**Calculated volumes per atom for crystals of four elements**

For 19 crystals of four elements I calculated the volumes per atom with MACE-MPA-0+D3(BJ), using MACE, and collected the results below. The mean atomic mass is simply taken from each formula and isn't part of the calculated results.

\begin{tabular}{lrrr}
\hline
crystal & structure & volume per atom (Å³) & mean atomic mass (u) \\
\hline
GaIn2BiO6 & R3 & 12.8 & 60.4 \\
In4CdAs4Se & R3m & 28.8 & 95.0 \\
Al2Ga3Sb4As & Cm & 27.5 & 82.5 \\
MgSc2SnO6 & P-6m2 & 12.1 & 32.9 \\
ZrHf2TiO8 & P-42m & 10.9 & 52.0 \\
Zn2Pb3SeS4 & R3m & 22.7 & 96.0 \\
CaHfAl2O6 & R32 & 9.9 & 36.9 \\
Ga7InAs7P & Cm & 23.3 & 72.4 \\
ZrHfSi2O8 & I-4 & 9.9 & 37.8 \\
ZrSiGe2O8 & P3m1 & 22.6 & 32.7 \\
H4CSN2 & Pmc2\_1 & 10.7 & 9.5 \\
MgAl2SiO6 & P-6m2 & 9.7 & 20.2 \\
AlGaAg2O4 & P-6m2 & 11.7 & 47.1 \\
LiGa2AgSe4 & I-4 & 23.7 & 71.3 \\
Sr3ZrHfO7 & I4mm & 14.9 & 53.7 \\
SiGe2PbO8 & P3m1 & 23.0 & 42.4 \\
La2ScAl3O9 & Cmmm & 10.4 & 36.5 \\
InBi2SbTe6 & Pm & 32.4 & 142.0 \\
Sc2GaInO6 & Cm & 12.8 & 37.0 \\
\hline
\end{tabular}

As a rule, though with exceptions, the mean atomic mass is higher where the volume per atom is larger. Compare ZrSiGe2O8 and ZrHf2TiO8: ZrSiGe2O8 has a volume per atom of 22.6 Å³ and ZrHf2TiO8 one of 10.9 Å³, so ZrSiGe2O8 has the larger volume per atom. Its mean atomic mass is lower, though: 32.7 u for ZrSiGe2O8, 52.0 u for ZrHf2TiO8.

These results don't show whether each crystal can be made. Some have only been described on paper.